Below are the mean nearest-neighbour distance and surface energy of 11 films that contain aluminium. The values come from PBEsol calculations done in VASP, not from measurement.

```
crystal            crystal structure    film  mean nearest-neighbour distance (Å)  surface energy (J/m²)
Al3InN4(010)                      Cm   4.8 Å                                 1.86                  2.059
VAlC2(10-10)                  P6_3mc  11.4 Å                                 1.92                  1.916
TiAlNi2(110)                 Heusler   6.2 Å                                 2.44                  2.024
Al3Ni2Cu(010)                   Cmmm  18.4 Å                                 2.47                  1.728
Al4Ni3Pt(100)                   Cmmm  14.6 Å                                 2.47                  2.340
TiAl3NiPt(010)                  Amm2   3.9 Å                                 2.50                  1.818
TiAl2Cu(100)                  Pmn2_1   4.1 Å                                 2.52                  1.692
Al5NiAg2(110)                   Pmm2   4.7 Å                                 2.57                  0.819
AlIn2SbAs2(11-20)               P3m1   8.7 Å                                 2.57                  0.546
AlSb(110)                zinc blende  17.5 Å                                 2.66                  0.633
Al5Ag2(11-20)                   R-3m   7.2 Å                                 2.72                  1.107
```

In most cases, the crystal with the higher surface energy has the smaller mean nearest-neighbour distance. Against the tendency, the mean nearest-neighbour distance of Al4Ni3Pt(100) is larger than that of VAlC2(10-10) (2.47 Å against 1.92 Å), even though Al4Ni3Pt(100) has the higher surface energy (2.340 J/m² against 1.916 J/m²). Al3InN4(010) and TiAlNi2(110) have nearly the same surface energy (2.059 J/m² and 2.024 J/m²), but clearly different mean nearest-neighbour distance: 1.86 Å against 2.44 Å.